The values in the table come from PBE calculations in VASP 6.6.1 and give the volume per atom, formation energy, density and minimum direct gap of 11 crystals of space group R-3c.

| crystal | volume per atom (Å³) | formation energy (eV/atom) | density (g/cm³) | minimum direct gap (eV) |
|---|---|---|---|---|
| LaCrO3 | 12.0 | -2.79 | 6.620 | 1.5 |
| Cs6I4O | 53.1 | -1.50 | 3.757 | 1.9 |
| Mg4PdO6 | 11.2 | -1.88 | 4.055 | 2.0 |
| Ga2O3 | 10.1 | -1.81 | 6.159 | 2.6 |
| Al2S3 | 17.5 | -1.02 | 2.846 | 2.7 |
| NaNO3 | 13.1 | -0.96 | 2.153 | 3.3 |
| LiNO3 | 10.0 | -0.98 | 2.280 | 3.4 |
| YBO3 | 8.5 | -2.28 | 5.751 | 3.5 |
| ScAlO3 | 9.7 | -3.18 | 4.104 | 3.9 |
| LaLuO3 | 14.8 | -3.54 | 8.110 | 4.4 |
| ScF3 | 16.8 | -3.97 | 2.513 | 6.1 |

The volume per atom is largest for Cs6I4O, at 53.1 Å³, and smallest for YBO3, at 8.5 Å³. Comparing the density with the volume per atom, we see no consistent pattern in this table. The relation used here is simple: density is mean atomic mass over volume per atom, and the factor 1.6605 converts u per Å³ into g/cm³.